## Computed minimum direct gaps of crystals of four elements

For 8 crystals of four elements, the minimum direct gaps given here were obtained from calculations with PW91, performed in Quantum ESPRESSO 7.5. The crystal structures used in these calculations had previously been relaxed with PBEsol. Unlike the other quantities, the mean atomic mass is determined by the formula alone and was not calculated.

| crystal | minimum direct gap (eV) | mean atomic mass (u) |
|---|---|---|
| CaHfAl2O6 (P4/mmm) | 3.0 | 36.9 |
| ScAlIn2O6 (R3) | 2.6 | 39.8 |
| Na2TaNbO6 (P4/mmm) | 2.1 | 41.6 |
| Al2GaAs2P (Cm) | 1.6 | 50.8 |
| CsKPtF6 (F-43m) | 2.8 | 53.5 |
| Al2InAs2P (Cm) | 1.3 | 58.3 |
| InBSbP (R3m) | 0.7 | 69.6 |
| K2AgBiI6 (Fm-3m) | 1.5 | 115.6 |

The minimum direct gap ranges from 0.7 eV for InBSbP to 3.0 eV for CaHfAl2O6. The mean atomic mass and the minimum direct gap vary largely in opposite directions: a higher mean atomic mass usually coincides with a smaller minimum direct gap. One deviation concerns CsKPtF6 and Na2TaNbO6. The mean atomic mass is higher for CsKPtF6, at 53.5 u against 41.6 u, but the minimum direct gap of CsKPtF6, 2.8 eV, is larger than that of Na2TaNbO6, 2.1 eV. A comparison of averages gives a mean minimum direct gap of 1.2 eV for the 3 crystals that contain phosphorus, against 2.4 eV for all other entries.